Results for films that contain phosphorus: band gap, ionisation energy and electron affinity

For 15 films that contain phosphorus, the band gap, ionisation energy and electron affinity were calculated with GPAW 26.7.0 at the PBE+D3(BJ) level. The results are given in the table. The geometries used were obtained from a preceding relaxation with PBEsol.

```
crystal           crystal structure    film  band gap (eV)  ionisation energy (eV)  electron affinity (eV)
In3As2P(11-20)                 P3m1   4.2 Å            1.7                    5.07                   3.392
AlGa2P2N(11-20)                P3m1   3.6 Å            2.2                    5.79                   3.539
GaP(110)                zinc blende   3.8 Å            1.9                    5.50                   3.574
GaAlP2(11-20)                  P3m1   3.8 Å            2.1                    5.74                   3.635
AlGaSbP(11-20)                 P3m1   4.1 Å            1.6                    5.44                   3.846
AlInAsP(11-20)                  R3m  12.2 Å            1.1                    5.02                   3.962
BiP(11-20)                      R3m  12.2 Å            0.2                    4.28                   4.116
GaIn2P3(100)                  I-4m2  10.1 Å            1.0                    5.15                   4.194
AlInP2(11-20)                   R3m  10.0 Å            1.1                    5.37                   4.271
InBP2(11-20)                    R3m   7.3 Å            0.6                    4.99                   4.417
BP(10-10)                  wurtzite  11.0 Å            0.5                    5.00                   4.466
Al5AsP4(100)                    I-4  17.4 Å            0.5                    5.16                   4.620
Al2InAsP2(100)                 Imm2   6.0 Å            0.5                    5.40                   4.905
Al2GaAs2P(11-20)               P3m1   5.9 Å            0.3                    5.34                   5.016
Al4AsP3(010)                     Cm   5.9 Å            0.3                    5.51                   5.164
```

Among the crystals listed, the electron affinity is largest for Al4AsP3(010), at 5.164 eV, and smallest for In3As2P(11-20), at 3.392 eV. The electron affinity and the band gap are found to change in opposite directions in most cases. A departure from this tendency is seen for BP(10-10) and BiP(11-20). Although the electron affinity of BP(10-10) (4.466 eV) is larger than that of BiP(11-20) (4.116 eV), its band gap is larger, at 0.5 eV against 0.2 eV. For GaAlP2(11-20) relative to In3As2P(11-20), too, the tendency is not observed. With 3.635 eV against 3.392 eV, the electron affinity of GaAlP2(11-20) is larger, whereas its band gap of 2.1 eV is larger than the value of 1.7 eV found for In3As2P(11-20). The 6 crystals that contain arsenic have a mean electron affinity of 4.510 eV, while the mean for the others is 4.006 eV.